For 6 crystals that contain carbon, the effective electron mass and band gap below were calculated with OFR2 using VASP 6.6.1. Structures had been relaxed with HSE06+D3 before these calculations. Mean atomic mass is derived from composition and is not a calculated result.

| crystal | mean atomic mass (u) | electron mass (mₑ) | band gap (eV) |
|---|---|---|---|
| H4SeCN2 (Pnma) | 15.4 | 1.5 | 3.2 |
| CO2 (Cmce) | 14.7 | 0.7 | 6.5 |
| H4CSN2 (Pnma) | 9.5 | 1.5 | 3.5 |
| H4CN2O (Pnma) | 7.5 | 1.0 | 5.3 |
| TeH4CN2 (Pnma) | 21.5 | 1.2 | 2.8 |
| CF4 (C2/c) | 17.6 | 0.7 | 9.4 |

A larger band gap tends to go with a smaller effective electron mass. The tendency fails for H4CSN2 compared with TeH4CN2: band gap 3.5 eV against 2.8 eV, yet effective electron mass 1.5 mₑ against 1.2 mₑ, so its effective electron mass is larger despite its larger band gap.